**Calculated lattice parameter c, Fermi velocity and lattice parameter b for crystals of space group Immm that contain ruthenium**

Scope: 6 crystals of space group Immm that contain ruthenium. Quantities: lattice parameter c, Fermi velocity and lattice parameter b. All were calculated with PBE in VASP.

| crystal | c (Å) | mean Fermi velocity (×10⁵ m/s) | b (Å) |
|---|---|---|---|
| IrRu2 | 8.1244 | 5.6 | 3.8294 |
| RhRu2 | 8.1087 | 4.7 | 3.8101 |
| TiRu3 | 8.7501 | 3.4 | 4.3667 |
| Pt2Ru | 8.2877 | 3.4 | 3.9072 |
| AlRu3 | 8.6319 | 3.1 | 4.3625 |
| AgRu3 | 9.6560 | 2.7 | 4.6014 |

The Fermi velocity ranges from 2.7 ×10⁵ m/s for AgRu3 to 5.6 ×10⁵ m/s for IrRu2. The trend is negative. Crystals whose lattice parameter c is larger usually show a lower Fermi velocity. IrRu2 and RhRu2 go against this. IrRu2 has the larger lattice parameter c (8.1244 Å against 8.1087 Å), yet its Fermi velocity is higher: 5.6 ×10⁵ m/s against 4.7 ×10⁵ m/s.